Using PBEsol as implemented in the unnamed code, we computed the density, minimum optical phonon frequency and mean nearest-neighbour distance of 8 crystals of space group R-3m, and the table shows them side by side. No calculation is behind the mean atomic mass. The formula of each crystal determines it.

```
crystal,density (g/cm³),min. optical phonon at Γ (cm⁻¹),mean atomic mass (u),mean nearest-neighbour distance (Å)
Mg3In2,4.4,75.3,60.5,3.0089
NbW4,17.2,161.4,165.7,2.7380
Ba2N,4.8,60.8,96.2,2.7041
KCd4P3,5.1,41.0,72.7,2.6728
NaRuO2,6.1,182.3,39.0,2.1411
Ti3Nb2N5,6.8,117.7,39.9,2.1270
MgGeN2,5.5,213.7,31.2,2.0790
LiAlO2,3.4,251.8,16.5,1.9613
```

A higher mean atomic mass generally goes with a lower minimum optical phonon frequency here, although individual crystals may not follow it. The rule does not hold for every pair. NbW4 has a higher mean atomic mass than Mg3In2 (165.7 u against 60.5 u), yet a higher minimum optical phonon frequency (161.4 cm⁻¹ against 75.3 cm⁻¹).